Using r2SCAN as implemented in GPAW 26.7.0, the mean nearest-neighbour distance and minimum direct gap were calculated for 11 crystals that contain barium. The results are shown below. The mean atomic mass is not a result of the calculations. It follows directly from the chemical formula.

| crystal | structure | mean nearest-neighbour distance (Å) | mean atomic mass (u) | minimum direct gap (eV) |
|---|---|---|---|---|
| BaZrAl2O6 | I-42m | 2.0232 | 37.9 | 3.374 |
| BaSr2Ti3O9 | P4/mmm | 2.1246 | 40.0 | 2.521 |
| Ba2MgMoO6 | Fm-3m | 2.1359 | 49.1 | 2.540 |
| BaAlGeH | P3m1 | 2.1535 | 59.5 | 1.447 |
| Ba2InSbO6 | Fm-3m | 2.1922 | 60.7 | 1.700 |
| Ba2TaBiO6 | Fm-3m | 2.2337 | 76.1 | 2.997 |
| BaSnS2 | P2_1/c | 2.7087 | 80.0 | 2.078 |
| Ba2SO | Pmma | 2.8929 | 80.7 | 1.704 |
| BaCu2Se2 | I4/mmm | 2.6852 | 84.5 | 0.643 |
| BaAs | P-6m2 | 3.0022 | 106.1 | 1.078 |
| Ba2AgSb | Heusler | 3.6150 | 126.1 | 0.817 |

Here the mean atomic mass and the minimum direct gap tend to move in opposite directions. Not every pair follows this. Although BaSnS2 has a higher mean atomic mass than BaAlGeH (80.0 u against 59.5 u), its minimum direct gap is larger (2.078 eV against 1.447 eV). Comparing Ba2TaBiO6 with BaSr2Ti3O9 gives a further exception. With a mean atomic mass of 76.1 u, Ba2TaBiO6 lies above BaSr2Ti3O9 at 40.0 u, so Ba2TaBiO6 has the higher mean atomic mass. Even so, its minimum direct gap of 2.997 eV is larger than the 2.521 eV found for BaSr2Ti3O9. A mean minimum direct gap of 2.473 eV is found for the 6 crystals that contain oxygen, and one of 1.213 eV for the rest. Of the crystals in the table, BaZrAl2O6 has the largest minimum direct gap, 3.374 eV, and BaCu2Se2 the smallest, 0.643 eV.

It is worth remembering that calculations like these do not show which of the crystals can be made. Some exist only on paper.